# Calculated lattice parameter a, elastic constant C33, elastic constant C44 and longitudinal speed of sound of crystals of space group I4/mmm that contain selenium

Listed: lattice parameter a, elastic constant C33, elastic constant C44 and longitudinal speed of sound of 6 crystals of space group I4/mmm that contain selenium, computed with MACE-MPA-0 in MACE.

```
crystal     a (Å)  C33 (GPa)  C44 (GPa)  longitudinal speed of sound (km/s)
Pb5Se4S     4.380      99.42      14.29                               3.089
SnPb4Se2S3  4.302     104.82      13.44                               3.287
SnPb6Se7    4.388      99.02      13.40                               3.090
SnPb4Se5    4.381      99.87      13.05                               3.110
Sn5Te4Se    4.479      96.83      10.78                               3.241
Sn4PbSe5    4.304     106.79      10.09                               3.389
```

A tendency is seen: as the elastic constant C44 rises, the longitudinal speed of sound mostly falls. Against this trend, the longitudinal speed of sound of SnPb4Se2S3 (3.287 km/s) is higher than that of SnPb4Se5 (3.110 km/s), even though the elastic constant C44 of SnPb4Se2S3 (13.44 GPa) is higher than that of SnPb4Se5 (13.05 GPa). Of all entries, Sn4PbSe5 has the highest longitudinal speed of sound (3.389 km/s) and Pb5Se4S the lowest (3.089 km/s).